Point defects in crystals that contain tellurium: maximum atomic spin moment and gap between filled and empty levels

For 12 point defects in crystals that contain tellurium, the maximum atomic spin moment and gap between filled and empty levels were calculated with LDA in CP2K 2026.2. The results are listed in the table below. The crystal structures were relaxed beforehand with r2SCAN.

| crystal | crystal structure | defect | max. spin moment of an atom (μB) | gap between filled and empty levels (eV) |
|---|---|---|---|---|
| Cs2MnTe2 | Ibam | H interstitial, cell of 31 atoms | 4.5 | 1.28 |
| ZnTe | zinc blende | Mn-doped, cell of 32 atoms | 4.6 | 1.06 |
| As2Te3 | – | Te-on-As antisite, sheet, cell of 30 atoms | 0.5 | 0.33 |
| SbTeCl | – | Sb vacancy, sheet, cell of 35 atoms | 0.3 | 0.10 |
| CdTe | wurtzite | Cd-on-Te antisite, cell of 36 atoms | 0.0 | 0.05 |
| Zn4CdTe4Se | Imm2 | Sb-doped, cell of 50 atoms | 0.6 | 0.04 |
| HgTe | zinc blende | Mn-doped, cell of 32 atoms | 4.6 | 0.00 |
| GaAgTe2 | I-42d | Ti-doped, cell of 32 atoms | 1.0 | 0.00 |
| Ga2TeS2 | I4_1md | Pb-doped, cell of 30 atoms | 0.4 | 0.00 |
| Ga2Ag2Te3S | C2 | Sb-doped, cell of 32 atoms | 0.4 | 0.00 |
| AlCuTeS | I2_12_12_1 | Co-doped, cell of 32 atoms | 0.0 | 0.00 |
| MnCd3Te4 | Pmm2 | Bi-doped, cell of 32 atoms | 4.6 | 0.00 |

Here the gap between filled and empty levels and the maximum atomic spin moment do not vary together in any recognizable way. The 3 crystals that contain sulfur have a mean maximum atomic spin moment of 0.3 μB. For the others the mean is 2.3 μB.